Formation energy and net spin moment per atom for a set of crystals of space group Imm2

Listed here are 11 crystals of space group Imm2 together with their formation energy and net spin moment per atom. The calculations used PBE as implemented in VASP 6.6.1. Mean atomic masses come straight from the formulas, not from the calculations.

```
crystal,mean atomic mass (u),formation energy (eV/atom),net moment per atom (μB)
HfVAsP,83.8,-0.75,0.2
MgCr4FeO8,29.7,-1.98,0.3
Ti2NbSnO8,36.3,-2.56,0.0
YCrFe11,58.1,-0.02,1.5
YFe11Mo,61.5,-0.02,1.6
CoRhRu,87.6,0.09,0.3
LuAl7FeCo4,50.4,-0.46,0.0
GdZnCu,95.4,-0.31,2.4
BaSrRu2O6,52.3,-1.76,0.4
ZrAl5Ni2Cu5,50.9,-0.36,0.0
LuMnFe11,64.9,-0.02,1.5
```

On the whole, mean atomic mass follows formation energy: where the formation energy is higher, the mean atomic mass tends to be higher. Compare YCrFe11 with HfVAsP. YCrFe11 has the higher formation energy, −0.02 eV/atom against −0.75 eV/atom, and still its mean atomic mass of 58.1 u is lower than the 83.8 u of HfVAsP. Another case runs against the tendency. The formation energy of YFe11Mo (−0.02 eV/atom) is higher than that of GdZnCu (−0.31 eV/atom), whereas the mean atomic mass of YFe11Mo (61.5 u) is lower than the mean atomic mass of GdZnCu (95.4 u). At the top of the range in formation energy stands CoRhRu with 0.09 eV/atom. At the bottom stands Ti2NbSnO8 with −2.56 eV/atom. The 3 crystals that contain oxygen have a mean formation energy of −2.10 eV/atom, the others one of −0.23 eV/atom.